# Electron affinity, minimum direct gap and surface energy across films that contain sulfur

This table gives calculated electron affinity, minimum direct gap and surface energy for 14 films that contain sulfur. The calculations used PBE and were run in VASP 6.6.1.

```
crystal           crystal structure    film  electron affinity (eV)  minimum direct gap (eV)  surface energy (J/m²)
In4SeS5(100)                     C2  19.5 Å                    5.51                     0.45                    0.3
MoSBr(001)                    F-43m  15.1 Å                    4.42                     0.53                    0.2
Ga2CS(11-20)                    R3m   8.8 Å                    4.29                     0.69                    0.9
TiS2(001)                     Fd-3m   4.8 Å                    5.28                     0.92                    0.3
Pb6SeS5(10-10)                P-3m1   7.4 Å                    4.10                     1.06                    0.3
SnPb2S3(110)                 I4/mmm  11.9 Å                    3.18                     1.16                    0.1
SnS2(110)                     Fd-3m   5.3 Å                    4.77                     1.25                    0.3
In2S3(10-11)                   R-3c   8.2 Å                    5.29                     1.48                    0.1
MgZnCd2S2O2(110)               Amm2   7.0 Å                    4.16                     1.51                    0.6
Zn3SO2(100)                    Imm2   6.9 Å                    4.27                     1.80                    0.5
Zn2TeS(11-20)                   R3m   8.2 Å                    3.69                     1.81                    0.2
Zn4CdSeS4(11-20)                R3m   5.9 Å                    3.81                     2.22                    0.3
MgCd2SeS2(11-20)               P3m1   4.2 Å                    3.75                     2.41                    0.3
BaPbSeS(11-20)                  R3m   4.5 Å                    1.91                     2.42                    0.3
```

Where the electron affinity is larger, the minimum direct gap is usually smaller. In2S3(10-11) and Ga2CS(11-20) run the other way. The electron affinity of In2S3(10-11), at 5.29 eV, is larger than the 4.29 eV of Ga2CS(11-20), yet the minimum direct gap of In2S3(10-11) is larger, at 1.48 eV against 0.69 eV. In the table, 3 crystals contain cadmium. Their mean minimum direct gap is 2.05 eV, compared with 1.23 eV for the rest.